# Results on densities of states near the Fermi level for crystals of space group Cmmm

Calculations with WC in Elk have now been completed for 8 crystals of space group Cmmm, and the table presents the resulting densities of states near the Fermi level. All calculations start from structures that had previously been relaxed with PBEsol. Unlike the other columns, the mean atomic mass was not calculated but derived from the formula.

<table>
<tr><th>crystal</th><th>DOS within 0.2 eV of the Fermi level (states/eV per atom)</th><th>mean atomic mass (u)</th></tr>
<tr><td>TaMo</td><td>0.7</td><td>138</td></tr>
<tr><td>TaNb</td><td>1.4</td><td>137</td></tr>
<tr><td>Zr3NbN4</td><td>0.4</td><td>53</td></tr>
<tr><td>NbMo</td><td>0.6</td><td>94</td></tr>
<tr><td>TiTa</td><td>1.7</td><td>114</td></tr>
<tr><td>TiW</td><td>1.4</td><td>116</td></tr>
<tr><td>TiSi</td><td>0.6</td><td>38</td></tr>
<tr><td>AgMo</td><td>0.7</td><td>102</td></tr>
</table>

Crystals with a higher density of states near the Fermi level tend to have a higher mean atomic mass as well, although the relation is not strict. This does not hold for TiTa and TaMo. The density of states near the Fermi level is 1.7 states/eV per atom for TiTa and 0.7 states/eV per atom for TaMo, while the mean atomic mass is 114 u and 138 u, so the mean atomic mass of TiTa is lower. At the upper end of the range, TiTa reaches a density of states near the Fermi level of 1.7 states/eV per atom. At the lower end stands Zr3NbN4, with 0.4 states/eV per atom. Taking separately the 3 crystals that contain tantalum, one obtains a mean density of states near the Fermi level of 1.3 states/eV per atom. The other crystals give a mean of 0.7 states/eV per atom.